Calculated values of effective hole mass and effective electron mass are reported here for 8 sheets that contain phosphorus. All calculations used PBE+D3(BJ) as implemented in VASP.

```
crystal             form  hole mass (mₑ)  electron mass (mₑ)
Pd3P2S8         3 layers            1.20                1.78
WPBr        single layer            0.64                1.40
Ta2BiPS4O4  single layer            2.57                0.64
ZrPI            2 layers            0.37                0.58
GeP             2 layers            0.38                0.32
Si2AsP      single layer            0.37                0.26
Zn2PI       single layer            0.18                0.21
Cd2SbPS6        2 layers            0.63                0.21
```

The largest effective hole mass in the table belongs to Ta2BiPS4O4 (2.57 mₑ), the smallest to Zn2PI (0.18 mₑ). Effective electron mass and effective hole mass tend to move together here. Crystals with a larger effective electron mass mostly show a larger effective hole mass. ZrPI and Cd2SbPS6 do not follow this tendency. ZrPI has the larger effective electron mass (0.58 mₑ against 0.21 mₑ), but its effective hole mass is smaller (0.37 mₑ against 0.63 mₑ). Separating the 3 crystals that contain sulfur from the others gives mean effective hole masses of 1.47 mₑ and 0.39 mₑ, respectively.